Below are 10 crystals of space group Pm-3m that contain carbon. The density and mean nearest-neighbour distance in the table come from MACE-MPA-0 calculations run in MACE 0.3.16. The mean atomic mass follows from the formula alone and was not computed.

```
crystal  mean atomic mass (u)  density (g/cm³)  mean nearest-neighbour distance (Å)
Fe4C                    47.08              7.3                                2.039
ZnFe3C                  48.99              7.5                                2.050
Co3HgC                  77.88             11.4                                2.081
CdNi3C                  60.10              8.7                                2.088
Si3GeC4                 25.62              4.6                                2.094
Mn3SnC                  59.11              7.9                                2.144
Nb3WC4                  63.83              9.5                                2.235
Ti3TlC                  72.00              7.9                                2.291
Ta4SiC3                 98.49             13.2                                2.313
ZrHf3C4                 84.34             11.0                                2.335
```

Of all entries, ZrHf3C4 has the largest mean nearest-neighbour distance (2.335 Å), while the mean nearest-neighbour distance of Fe4C is smallest (2.039 Å). There is a tendency for the mean atomic mass to be higher where the mean nearest-neighbour distance is larger.

Mn3SnC has a larger mean nearest-neighbour distance than Co3HgC (2.144 Å vs. 2.081 Å), yet the mean atomic mass of Mn3SnC is lower: 59.11 u vs. 77.88 u. CdNi3C and Si3GeC4 have nearly the same mean nearest-neighbour distance (2.088 Å and 2.094 Å), but clearly different mean atomic masses: 60.10 u and 25.62 u.